# Computed maximum gap near the Fermi level and defect formation energy of selected point defects in crystals that contain silicon

Table contents: maximum gap near the Fermi level and defect formation energy of 12 point defects in crystals that contain silicon, from PBEsol calculations performed with VASP.

```
crystal	crystal structure	defect	max. gap near the Fermi level (eV)	defect formation energy (eV)
Si5Ge3	P3m1	Ge-on-Si antisite (site 3 of 5), cell of 32 atoms	0.21	-0.07
Si4PbC5	I-4	Si vacancy, cell of 29 atoms	0.80	8.00
Si2GeSnO8	Immm	O vacancy (next to 2 Si), cell of 35 atoms	2.26	3.89
Na2CdSiO4	C222_1	He interstitial, cell of 33 atoms	2.53	0.49
SiGeSn2O8	Pm	Sn-on-Ge antisite, cell of 48 atoms	1.64	0.13
SiGeO4	Pmn2_1	Si-on-Ge antisite, cell of 48 atoms	2.97	-3.12
ZrSiC2	P3m1	C vacancy (next to 1 Si and 3 Zr), cell of 31 atoms	0.51	0.95
Mg3ZnSi4N8	P1	N vacancy (site 4 of 8), cell of 31 atoms	1.86	5.54
SiC	Cmc2_1	Si interstitial, +2% biaxial strain in the (11-20) plane, cell of 33 atoms	0.22	8.92
YScSi2O7	C2	O vacancy (site 3 of 4), cell of 32 atoms	3.82	5.64
Li2MnSiO4	I-42m	Si-on-Mn antisite, cell of 32 atoms	0.55	1.85
Si5Ge9	R3m	Si-on-Ge antisite (site 7 of 9), cell of 42 atoms	0.36	-0.04
```

The data give no consistent trend linking defect formation energy to maximum gap near the Fermi level. Defect energies are computed for neutral defects, using the pure elements as the reference for exchanged atoms.